The table lists band gap, ionisation energy and electron affinity for 13 films that contain caesium. All values were calculated with HSE06@PBE in GPAW. Before these calculations, the structures had been relaxed with PBEsol.

```
crystal	crystal structure	film	band gap (eV)	ionisation energy (eV)	electron affinity (eV)
Cs2HF(11-20)	R-3m	8.6 Å	3.12	3.8	0.657
CsF(110)	rock salt	6.3 Å	5.90	6.7	0.803
Cs2SiF6(110)	Fm-3m	12.5 Å	8.59	9.7	1.073
CsI(001)	rock salt	7.6 Å	4.88	6.1	1.238
Cs2NaBr3(11-20)	P-3m1	9.5 Å	4.97	6.4	1.409
CsKBr2(11-20)	P-3m1	4.7 Å	5.45	7.0	1.567
Cs2HfS3(010)	P2_1/m	3.9 Å	3.67	5.3	1.585
CsSbO2(001)	C2/c	9.4 Å	3.49	5.1	1.647
CsTlICl(110)	P4mm	13.7 Å	3.56	5.3	1.718
CsInTe3(010)	P2_1/c	13.3 Å	1.83	4.6	2.796
Cs2TeCl6(111)	Fm-3m	12.1 Å	3.50	6.6	3.058
Cs2AgAuCl4(001)	–	11 Å, Au at the surface	2.76	5.9	3.184
CsBiClF5(11-20)	–	8 Å, Cl at the surface	3.83	9.6	5.730
```

The band gap is largest for Cs2SiF6(110) (8.59 eV) and smallest for CsInTe3(010) (1.83 eV). Where the ionisation energy is higher, the band gap is mostly larger too. Cs2TeCl6(111) does not follow this. Its ionisation energy is higher than that of CsI(001), 6.6 eV against 6.1 eV. Yet its band gap is smaller: 3.50 eV against 4.88 eV. Cs2SiF6(110) and CsBiClF5(11-20) have nearly the same ionisation energy, 9.7 eV and 9.6 eV. Their band gap differs clearly: 8.59 eV against 3.83 eV. 4 crystals contain fluorine. Their mean band gap is 5.36 eV. For the others it is 3.79 eV.